## Crystals that contain nitrogen: band gaps from calculations

What you see in the table are the band gaps of 10 crystals that contain nitrogen, calculated with HSE06@PBE using GPAW. The crystal structures were relaxed beforehand with PBEsol, and these calculations start from those structures. Unlike the other columns, the mean atomic mass is fixed by the formula alone.

```
crystal     structure  mean atomic mass (u)  band gap (eV)
BN        zinc blende                  12.4           5.86
Al6GaBN8           Pm                  22.2           5.14
Al2Ga3N5           Cm                  33.3           3.90
In2C3N6          R-3c                  31.8           3.32
Ge2SiN4           R3m                  32.8           3.18
Al2InN3        P6_3mc                  35.1           2.44
InAlN2          P-4m2                  42.5           2.22
Y3InN4           Cmmm                  54.7           2.05
Zr2SN2       P6_3/mmc                  48.5           1.68
Ga5C3N         P6_3mc                  44.3           1.32
```

The band gap spans from 1.32 eV for Ga5C3N up to 5.86 eV for BN. In general, a higher mean atomic mass comes with a smaller band gap in this table, with some exceptions. Y3InN4 and Ga5C3N go against the trend. Y3InN4 has the higher mean atomic mass of the two (54.7 u versus 44.3 u), but its band gap of 2.05 eV is larger than the 1.32 eV we get for Ga5C3N.